Calculations with PBEsol in VASP supply the transverse speed of sound and density of 6 crystals of space group Pm-3m, and these values make up the table below.

| crystal | transverse speed of sound (km/s) | density (g/cm³) |
|---|---|---|
| Ca3BiN | 3.19 | 5.0 |
| La4P3Se | 2.87 | 5.6 |
| Mg4Te3S | 2.84 | 4.5 |
| Na3LiCl4 | 2.76 | 2.2 |
| Na3LiBr4 | 1.99 | 3.3 |
| Na3LiI4 | 1.61 | 3.9 |

The transverse speed of sound ranges from 1.61 km/s for Na3LiI4 to 3.19 km/s for Ca3BiN. In most cases, the crystals whose density is higher are also those whose transverse speed of sound is higher. One exception is Na3LiI4. Its density of 3.9 g/cm³ exceeds the 2.2 g/cm³ of Na3LiCl4, while its transverse speed of sound, at 1.61 km/s, is lower than that of Na3LiCl4, at 2.76 km/s.